**Table of maximum atomic spin moment and gap between filled and empty levels for point defects in crystals that contain oxygen**

Listed below are 9 point defects in crystals that contain oxygen with their maximum atomic spin moment and gap between filled and empty levels. These are calculated values, obtained with PBE+U in VASP 6.6.1. The structures were not relaxed in these calculations but had been relaxed with PBEsol before.

```
crystal	crystal structure	defect	max. spin moment of an atom (μB)	gap between filled and empty levels (eV)
ScGa2InO6	R3	12.5% Zn	0.1	0.0
SrTiO3	cubic perovskite	H interstitial, cell of 41 atoms	0.3	1.0
GaInO3	R3	25% Zn	0.1	0.0
TiSi2O6	C2	V-doped, cell of 36 atoms	1.0	2.2
MgZnO2	P3m1	16.7% Mn	4.6	0.0
ScFeBi2O6	R3	Fe-on-Bi antisite (site 2 of 2), cell of 30 atoms	4.3	1.7
TiNi4GeO8	F-43m	12.5% N	1.8	0.0
NbVO5	Cc	10% N	0.5	0.6
LiTiCrO4	Imma	Cr vacancy, cell of 27 atoms	2.1	0.8
```

There is no evident connection between the gap between filled and empty levels and the maximum atomic spin moment among these crystals.